The values below are calculated, not measured. They give the electron affinity and ionisation energy of 16 films that contain tin, from PBE runs in VASP 6.6.1. We did not relax the structures again. They had been relaxed with PBEsol before.

| crystal | crystal structure | film | electron affinity (eV) | ionisation energy (eV) |
|---|---|---|---|---|
| SiSn(010) | Cm | 8.4 Å, H-capped | 3.6 | 4.573 |
| HfSnO4(010) | – | 10 Å, O at the surface | 5.5 | 6.947 |
| Si2Sn(101) | I4_1/amd | 8.0 Å, H-capped | 3.7 | 4.458 |
| SnSeS(110) | Imma | 10.6 Å | 5.2 | 5.783 |
| Sc2SnSe2O3(001) | – | 10 Å, Se at the surface | 5.4 | 5.400 |
| Ge2SnO6(001) | C2/c | 5.3 Å | 5.6 | 6.861 |
| GeSnTeSe(010) | Cm | 6.3 Å | 4.1 | 4.571 |
| Ge3Sn(11-20) | P3m1 | 10.4 Å, H-capped | 3.6 | 4.440 |
| GeSnO4(001) | P-42_1m | 12.2 Å | 5.7 | 5.797 |
| GeSn2C(11-20) | R3m | 5.8 Å | 4.1 | 4.314 |
| SnO2(0001) | P3_221 | 8.3 Å | 5.5 | 7.359 |
| Ge2SnS3(11-20) | P3m1 | 7.7 Å | 3.8 | 4.698 |
| Ge2SnTe3(010) | Cm | 4.2 Å | 3.9 | 4.347 |
| Ge3Sn3Se4O8(001) | – | 8 Å, Se at the surface | 5.2 | 5.289 |
| CdSnSb2(11-20) | R3m | 9.3 Å | 4.4 | 4.514 |
| Ge2SnTe2Se(11-20) | P3m1 | 4.2 Å | 3.9 | 4.464 |

The electron affinity and the ionisation energy tend to rise together. A larger electron affinity usually comes with a higher ionisation energy. Among the departures from this tendency is GeSn2C(11-20). Its electron affinity of 4.1 eV exceeds the 3.6 eV of SiSn(010), whereas its ionisation energy (4.314 eV) is lower than the 4.573 eV found for SiSn(010). Split the table in two. The 6 crystals that contain oxygen have a mean electron affinity of 5.5 eV. The remaining ones average 4.0 eV.